### Crystals that contain cadmium: maximum zone-centre phonon frequency without LO shift, shear modulus and mean nearest-neighbour distance

Take 8 crystals that contain cadmium. Their maximum zone-centre phonon frequency without LO shift, shear modulus and mean nearest-neighbour distance were worked out with PET-OMat-S in UPET, and that is what the table shows. Unlike the other columns, the mean atomic mass follows from the formula alone.

\begin{tabular}{lrrrrr}
\hline
crystal & structure & max. phonon at Γ, no LO shift (cm⁻¹) & mean atomic mass (u) & shear modulus (GPa) & mean nearest-neighbour distance (Å) \\
\hline
Li2CdAg & F-43m & 328.51 & 59 & 8 & 2.8553 \\
MgCd3HgS5 & R3m & 350.00 & 72 & 18 & 2.5408 \\
MgCd3Cu2O6 & P31m & 522.81 & 49 & 18 & 2.0358 \\
ZnCd3S4 & P-43m & 281.78 & 66 & 21 & 2.4519 \\
BeCdSeS & R3m & 511.09 & 58 & 25 & 2.3092 \\
ZnCdP4 & F222 & 451.75 & 50 & 29 & 2.3229 \\
CdCoO2 & P4/mmm & 452.81 & 51 & 50 & 2.2904 \\
CdPt7 & Fm-3m & 202.28 & 185 & 51 & 2.8261 \\
\hline
\end{tabular}

If you run down the column, MgCd3Cu2O6 has the highest maximum zone-centre phonon frequency without LO shift at 522.81 cm⁻¹, and CdPt7 has the lowest at 202.28 cm⁻¹. Looking across the table, a larger mean nearest-neighbour distance tends to come with a lower maximum zone-centre phonon frequency without LO shift. The tendency does not hold for every pair. Li2CdAg has the larger mean nearest-neighbour distance (2.8553 Å against 2.4519 Å for ZnCd3S4), yet its maximum zone-centre phonon frequency without LO shift of 328.51 cm⁻¹ is higher than that of ZnCd3S4, at 281.78 cm⁻¹.